Values: Young's modulus, lattice parameter a, minimum optical phonon frequency and bulk modulus of 9 crystals of space group P4_2/mnm, obtained from PET-MAD-S 1.6 calculations run in UPET.

```
crystal  Young's modulus (GPa)  a (Å)  min. optical phonon at Γ (cm⁻¹)  bulk modulus (GPa)
SiO2                     529.6   4.19                            233.2              288.94
GeO2                     364.4   4.41                            169.9              236.98
Zn2C                     176.8   4.72                             83.3              131.74
SnO2                     254.1   4.76                            116.4              201.46
HfO2                     280.5   4.82                            100.5              223.47
ZrO2                     227.7   4.87                            105.2              206.17
MgO                      111.7   5.50                            109.0              113.82
ZnO                       95.4   5.50                             51.0              137.57
CdO                       33.7   6.10                             32.1               95.57
```

The minimum optical phonon frequency is highest for SiO2, at 233.2 cm⁻¹, and lowest for CdO, at 32.1 cm⁻¹. The Young's modulus mostly rises with the minimum optical phonon frequency: a higher minimum optical phonon frequency tends to come with a higher Young's modulus. The trend fails for MgO against HfO2. With the higher minimum optical phonon frequency (109.0 cm⁻¹ against 100.5 cm⁻¹), MgO has the lower Young's modulus (111.7 GPa against 280.5 GPa). The minimum optical phonon frequency drops steadily down the group: SiO2 233.2 cm⁻¹, GeO2 169.9 cm⁻¹, SnO2 116.4 cm⁻¹.